These are my PBE results from the unnamed code for 6 crystals of space group P4/m, listing the bulk modulus and volume per atom of each.

| crystal | bulk modulus (GPa) | volume per atom (Å³) |
|---|---|---|
| TaNbAg2O6 | 166.4 | 12.5 |
| Li2TaNbO6 | 146.8 | 11.6 |
| Na2TaNbO6 | 134.6 | 12.2 |
| La4InSi4Sn | 61.7 | 25.6 |
| La4InGe4Sn | 58.9 | 26.7 |
| Rb4BrClF2 | 13.6 | 30.7 |

The bulk modulus and the volume per atom run against each other fairly well: a higher bulk modulus mostly means a smaller volume per atom, with some exceptions. It doesn't hold for every pair. For TaNbAg2O6 I get a bulk modulus of 166.4 GPa and a volume per atom of 12.5 Å³, for Li2TaNbO6 a bulk modulus of 146.8 GPa and a volume per atom of 11.6 Å³, so TaNbAg2O6 has the higher bulk modulus but its volume per atom is larger. I get the largest volume per atom for Rb4BrClF2, 30.7 Å³, and the smallest volume per atom for Li2TaNbO6, 11.6 Å³. The mean volume per atom is 12.1 Å³ among the 3 crystals that contain niobium, against 27.7 Å³ among those that don't.